Crystals that contain ruthenium, calculated densities of states near the Fermi level

The table lists densities of states near the Fermi level for 12 crystals that contain ruthenium, calculated with TPSS in VASP 6.6.1. Structural relaxation used a different method, r2SCAN. Mean atomic mass comes from the formula, not from the calculations.

| crystal | structure | DOS within 0.2 eV of the Fermi level (states/eV per atom) | mean atomic mass (u) |
|---|---|---|---|
| Sr2TiRuO6 | P4/mmm | 0.33 | 42 |
| NaLaRu2O6 | Imm2 | 0.36 | 46 |
| KLaRu2O6 | Imm2 | 0.31 | 48 |
| Nb2RuN3 | P-3m1 | 0.35 | 55 |
| ZrRu3N4 | Cmmm | 0.91 | 56 |
| IrRuO4 | Cmmm | 0.45 | 60 |
| Al4Ni2IrRu | Pmm2 | 0.43 | 65 |
| NbRuN | P4/nmm | 0.66 | 69 |
| HfRu2N3 | P-3m1 | 0.63 | 70 |
| ZrRu3Si2Ge2 | Pm | 0.46 | 74 |
| RuWN | P4/nmm | 0.70 | 100 |
| PtRu2W | Amm2 | 0.76 | 145 |

Of all entries, ZrRu3N4 has the highest density of states near the Fermi level (0.91 states/eV per atom) and KLaRu2O6 the lowest (0.31 states/eV per atom). The density of states near the Fermi level is mostly higher where the mean atomic mass is higher. Against this tendency, the mean atomic mass of ZrRu3Si2Ge2 exceeds that of ZrRu3N4 (74 u against 56 u), while its density of states near the Fermi level is lower: 0.46 states/eV per atom against 0.91 states/eV per atom. Mean density of states near the Fermi level: 0.36 states/eV per atom for the 4 crystals that contain oxygen, 0.61 states/eV per atom for the rest.